Minimum direct gap and lattice parameter b computed for crystals of space group P2/m that contain nitrogen

The following table reports the minimum direct gap and lattice parameter b of 9 crystals of space group P2/m that contain nitrogen. All values were computed at the PBEsol level with VASP 6.6.1.

```
crystal      minimum direct gap (eV)  b (Å)
YScAl2N4                        0.59   3.12
YSc4GaN6                        0.19   3.19
InAlN2                          1.88   3.11
ScGaN2                          1.07   3.10
Al5InN6                         3.55   2.94
Y2ScAlN4                        0.15   3.24
Y4Sc3GaN8                       0.16   3.28
Y2Sc2AlInN6                     0.85   3.28
YSc2GaN4                        0.40   3.20
```

As a rule, though not without exceptions, crystals whose lattice parameter b is larger have a smaller minimum direct gap. An exception is Y2Sc2AlInN6: its lattice parameter b (3.28 Å) is larger than that of YSc4GaN6 (3.19 Å), yet its minimum direct gap (0.85 eV) is larger than that of YSc4GaN6 (0.19 eV).